**Calculated transverse speed of sound, effective hole mass and mean nearest-neighbour distance of crystals that contain phosphorus**

PBEsol calculations performed in Quantum ESPRESSO 7.5 provide the transverse speed of sound, effective hole mass and mean nearest-neighbour distance of the 6 crystals that contain phosphorus collected here.

```
crystal            transverse speed of sound (km/s)  hole mass (mₑ)  mean nearest-neighbour distance (Å)
Ga2In2AsP3 (Amm2)                              2.83           0.116                                2.430
AlInAsP (Pmm2)                                 2.86           0.176                                2.450
GaInP2 (P3m1)                                  2.95           0.190                                2.418
Al4AsP3 (P-4m2)                                4.04           0.314                                2.383
LiBeP (P4/nmm)                                 4.72           0.354                                2.329
B2PN (I-42d)                                   8.31           0.823                                1.705
```

The highest transverse speed of sound in the table belongs to B2PN (8.31 km/s), the lowest transverse speed of sound to Ga2In2AsP3 (2.83 km/s). In this table, the sequence of crystals ordered by transverse speed of sound matches the sequence ordered by effective hole mass in every position. Among the entries, 3 crystals contain indium. Their mean transverse speed of sound is 2.88 km/s, against 5.69 km/s for the rest of the table.